**Calculated elastic constant C44, longitudinal speed of sound, density and maximum zone-centre phonon frequency without LO shift for crystals that contain phosphorus**

Here is a table of 11 crystals that contain phosphorus with their elastic constant C44, longitudinal speed of sound, density and maximum zone-centre phonon frequency without LO shift, all calculated with SevenNet-l3i5 in SevenNet.

```
crystal     structure  C44 (GPa)  longitudinal speed of sound (km/s)  density (g/cm³)  max. phonon at Γ, no LO shift (cm⁻¹)
Al2BiP           R-3m       24.1                                 4.2             5.70                                   277
GaP       zinc blende       49.1                                 5.6             4.01                                   290
Zn2PCl          P-6m2       22.6                                 4.3             3.83                                   246
ZrCuP           P-62m       64.0                                 5.4             6.78                                   277
AlInBiP          P3m1       16.8                                 3.6             5.25                                   374
CdGeAsP           R3m       14.8                                 3.8             4.71                                   334
Ti4P2C          P-62m      106.9                                 7.5             4.60                                   574
Ti2PBr          P-6m2      106.7                                 5.9             5.15                                   465
Ti2NbP2C         P3m1      102.6                                 7.0             5.27                                   570
Zr3P4           I-43d       45.2                                 6.2             5.36                                   297
ZrZnP           P-62m       28.1                                 5.0             6.28                                   286
```

Crystals with a higher longitudinal speed of sound tend to have a higher elastic constant C44 as well, though this is a tendency rather than a strict rule. Zr3P4 goes against this. Its longitudinal speed of sound is higher than that of ZrCuP (6.2 km/s against 5.4 km/s), yet its elastic constant C44 is lower (45.2 GPa against 64.0 GPa).

Looking at the elastic constant C44, the range runs from 14.8 GPa for CdGeAsP up to 106.9 GPa for Ti4P2C. Averaged over the 3 entries that contain titanium, the elastic constant C44 is 105.4 GPa, compared with 33.1 GPa for the remaining ones.